We calculated the density of states near the Fermi level, Fermi velocity and mean nearest-neighbour distance of 8 crystals that contain molybdenum with mBEEF, using VASP 6.6.1, and list them in the following table.

```
crystal	DOS within 0.2 eV of the Fermi level (states/eV per atom)	mean Fermi velocity (×10⁵ m/s)	mean nearest-neighbour distance (Å)
NbVMo2 (P4/mmm)	0.650	6.956	2.707
TiMo3 (Immm)	0.619	5.166	2.681
WMo3 (Immm)	0.528	7.491	2.713
VMo3 (Immm)	0.492	6.840	2.677
NbWMo2 (F-43m)	0.482	7.488	2.740
NbWMo2 (P4/mmm)	0.477	7.519	2.740
Mo2C (CdI2 type)	0.450	6.650	2.100
MoC (WC type)	0.198	5.892	2.183
```

Crystals with a higher Fermi velocity tend to have a larger mean nearest-neighbour distance as well. Exceptions exist. One is Mo2C, whose Fermi velocity of 6.650 ×10⁵ m/s is higher than the 5.166 ×10⁵ m/s of TiMo3, while its mean nearest-neighbour distance of 2.100 Å is smaller than the 2.681 Å of TiMo3.